# Computed band gaps for crystals that contain aluminium

This table brings together 11 crystals that contain aluminium and reports their band gaps, which we compute with LDA in Quantum ESPRESSO. A prior relaxation with r2SCAN supplies the crystal structures for these calculations. The mean atomic mass does not come from the calculations but follows directly from the formula.

| crystal | structure | band gap (eV) | mean atomic mass (u) |
|---|---|---|---|
| Al3Cu | Cu3Au type | 0.0 | 36 |
| Al5NiCuRu3 | Pm | 0.0 | 56 |
| AlRu | CsCl type | 0.0 | 64 |
| Al4PN3 | Pm | 0.5 | 23 |
| ScNb2AlO8 | C222 | 1.9 | 32 |
| Al5Sb2P3 | R3m | 0.3 | 47 |
| AlPO4 | I-4 | 5.7 | 20 |
| Ti2AlC | R3m | 0.0 | 34 |
| ScZn4AlO7 | P6_3/mmc | 1.9 | 34 |
| ScAl2InO6 | Cm | 2.4 | 31 |
| AlIn2BN4 | Pm | 1.0 | 40 |

Of the crystals in the table, 4 contain oxygen. Their mean band gap is 3.0 eV, against 0.3 eV for the remainder. A higher mean atomic mass usually goes with a smaller band gap, although the trend is not strict. Al5Sb2P3 and Ti2AlC run against this trend: Al5Sb2P3 has the higher mean atomic mass (47 u against 34 u), yet its band gap is larger, 0.3 eV against 0.0 eV.